# The minimum direct gap, electron affinity and ionisation energy of films with (11-20) faces

Collected here are the minimum direct gap, electron affinity and ionisation energy of 6 films with (11-20) faces, as obtained from WC calculations in GPAW 26.7.0. The crystal structures had been relaxed beforehand with HSE06.

| crystal | crystal structure | film | minimum direct gap (eV) | electron affinity (eV) | ionisation energy (eV) |
|---|---|---|---|---|---|
| GaSiO3(11-20) | P-31m | 7.0 Å | 3.2 | 4.1 | 7.3 |
| GaBiTeO6(11-20) | P312 | 10.4 Å | 2.3 | 4.8 | 6.9 |
| CsIBr2(11-20) | R-3m | 16.1 Å | 2.0 | 4.0 | 5.9 |
| AlBPN(11-20) | P3m1 | 9.5 Å | 1.6 | 3.5 | 5.1 |
| MgZn2P2(11-20) | P-3m1 | 3.9 Å | 1.4 | 3.6 | 5.1 |
| MgSnPbSe3(11-20) | P3m1 | 6.2 Å | 0.6 | 4.1 | 4.6 |

With 7.3 eV, GaSiO3(11-20) shows the highest ionisation energy of the set, whereas MgSnPbSe3(11-20), at 4.6 eV, shows the lowest ionisation energy. On the whole, a higher ionisation energy goes with a larger minimum direct gap in this table.